# Crystals of three elements and their calculated volume per atom, band gap and transverse speed of sound

The entries in the table are the volume per atom, band gap and transverse speed of sound of 11 crystals of three elements, computed with PBEsol+D3 in GPAW.

| crystal | structure | volume per atom (Å³) | band gap (eV) | transverse speed of sound (km/s) |
|---|---|---|---|---|
| In2BiAs | P-4m2 | 31.887 | 0.0 | 1.6 |
| Ba4SeS3 | Pm-3m | 32.265 | 1.9 | 2.3 |
| GaB3N4 | P-43m | 7.204 | 3.6 | 7.1 |
| CsGeBr3 | cubic perovskite | 32.244 | 0.2 | 1.9 |
| Ga2AsP | P-4m2 | 21.425 | 1.1 | 3.1 |
| Mg3ZnSe4 | P-43m | 24.456 | 2.2 | 2.1 |
| CsNa2Sb | Heusler | 31.062 | 0.7 | 1.6 |
| GaIn3P4 | P-43m | 23.632 | 0.9 | 2.7 |
| Cd3Te2Se | I-4m2 | 30.822 | 0.6 | 1.5 |
| CsCdBr3 | cubic perovskite | 32.402 | 0.7 | 1.8 |
| CsZnCl3 | cubic perovskite | 24.091 | 1.4 | 2.4 |

The highest transverse speed of sound in the table belongs to GaB3N4 (7.1 km/s), the lowest to Cd3Te2Se (1.5 km/s). Crystals with a higher transverse speed of sound tend to have a larger band gap as well, although the trend is not without exceptions. Ga2AsP and Mg3ZnSe4 show that the rule can fail. The transverse speed of sound is higher for Ga2AsP (3.1 km/s) than for Mg3ZnSe4 (2.1 km/s), whereas the band gap is smaller for Ga2AsP (1.1 eV) than for Mg3ZnSe4 (2.2 eV). Another case of this kind is CsGeBr3 compared with CsNa2Sb. Although the transverse speed of sound of CsGeBr3 (1.9 km/s) is higher than that of CsNa2Sb (1.6 km/s), the band gap of CsGeBr3 (0.2 eV) is smaller than that of CsNa2Sb (0.7 eV).